# Results for point defects in crystals that contain lithium: maximum atomic spin moment and maximum gap near the Fermi level

This table summarises the maximum atomic spin moment and maximum gap near the Fermi level of 7 point defects in crystals that contain lithium. Each value comes from a TPSS calculation run in VASP 6.6.1. The crystal structures were relaxed beforehand with PBEsol.

\begin{tabular}{lrrrr}
\hline
crystal & crystal structure & defect & max. spin moment of an atom (μB) & max. gap near the Fermi level (eV) \\
\hline
Li2MnF6 & P4\_2/mnm & F vacancy (site 1 of 2), cell of 35 atoms & 3.543 & 0.91 \\
LiNbF6 & R-3 & 16.7\% O & 0.726 & 2.73 \\
Li2NbBiO6 & R3 & Li-on-Nb antisite, cell of 40 atoms & 0.567 & 1.10 \\
LiTa2AgO6 & R3 & Ta vacancy (site 2 of 2), cell of 39 atoms & 0.351 & 1.93 \\
Li2ZrF6 & P-31m & Cu interstitial, cell of 28 atoms & 0.178 & 1.80 \\
LiNbO3 & R3c & Ti-doped, cell of 40 atoms & 0.150 & 3.35 \\
LiCl & Immm & Li interstitial, +1.6\% biaxial strain in the (110) plane, cell of 33 atoms & 0.039 & 5.39 \\
\hline
\end{tabular}

In terms of maximum gap near the Fermi level, the extremes are the Li interstitial in LiCl (5.39 eV) and the F vacancy in Li2MnF6 (0.91 eV). Crystals with a larger maximum atomic spin moment generally have a smaller maximum gap near the Fermi level, although the trend is not without exceptions. Compare LiNbF6 with 16.7% O with the Cu interstitial in Li2ZrF6: the former has the larger maximum atomic spin moment, at 0.726 μB against 0.178 μB, but its maximum gap near the Fermi level of 2.73 eV is larger than the 1.80 eV of the Cu interstitial in Li2ZrF6.